## Computed densities of states near the Fermi level for crystals that contain nickel

Using GPAW 26.7.0 at the SCAN level, we obtained the densities of states near the Fermi level of 13 crystals that contain nickel, as listed below. Structural relaxation had been carried out beforehand with PBE. The mean atomic mass is not a calculated quantity but follows directly from the chemical formula.

```
crystal             mean atomic mass (u)  DOS within 0.2 eV of the Fermi level (states/eV per atom)
NiSi2 (fluorite)                      38                                                      0.282
Al3FeNi3Cu (P4mm)                     47                                                      0.445
Al3GaFeNi3 (P4mm)                     48                                                      0.538
Ni4N (P-43m)                          50                                                      0.872
Ni4N (Pm-3m)                          50                                                      0.792
Al3CoNiRu (P3m1)                      50                                                      0.415
Al3FeNi3Ag (P4mm)                     53                                                      0.555
MnCo4Ni3 (P-4m2)                      58                                                      0.700
NiGe (NiAs type)                      66                                                      0.471
NiGe (zinc blende)                    66                                                      0.521
NiAs (NiAs type)                      67                                                      0.543
NiCu4Ag (Cm)                          70                                                      0.400
NiPdGe2 (Pmn2_1)                      78                                                      0.263
```

No clear relation between mean atomic mass and density of states near the Fermi level is apparent in this table. At 0.872 states/eV per atom, the density of states near the Fermi level of Ni4N (P-43m) is the highest in the table. That of NiPdGe2, 0.263 states/eV per atom, is the lowest.